## Band gap and mean nearest-neighbour distance in films with (11-20) faces

Calculations with r2SCAN+rVV10 in the unnamed plane-wave code give the band gap and mean nearest-neighbour distance of the 12 films with (11-20) faces shown in the table.

| crystal | crystal structure | film | band gap (eV) | mean nearest-neighbour distance (Å) |
|---|---|---|---|---|
| InCuO2(11-20) | P6_3/mmc | 5.0 Å | 0.467 | 1.88 |
| In2O3(11-20) | R-3c | 5.5 Å | 1.286 | 2.08 |
| NaBiO3(11-20) | R-3 | 11.2 Å | 1.323 | 2.11 |
| NbN(11-20) | WC type | 5.8 Å | 0.000 | 2.11 |
| ZnS(11-20) | wurtzite | 7.7 Å | 3.239 | 2.27 |
| CoNiPtSi3(11-20) | R3m | 5.6 Å | 0.000 | 2.27 |
| CdS(11-20) | wurtzite | 10.3 Å | 2.153 | 2.49 |
| ZnInAsTe(11-20) | R3m | 10.7 Å | 1.139 | 2.52 |
| InCu2Sb(11-20) | P-6m2 | 8.4 Å | 0.000 | 2.56 |
| HgZnTe2(11-20) | R3m | 6.8 Å | 1.391 | 2.65 |
| CdPbTe2(11-20) | R-3m | 6.7 Å | 0.321 | 2.91 |
| LaI(11-20) | NiAs type | 8.0 Å | 0.000 | 3.25 |

The mean nearest-neighbour distance of these crystals shows no clear dependence on their band gap.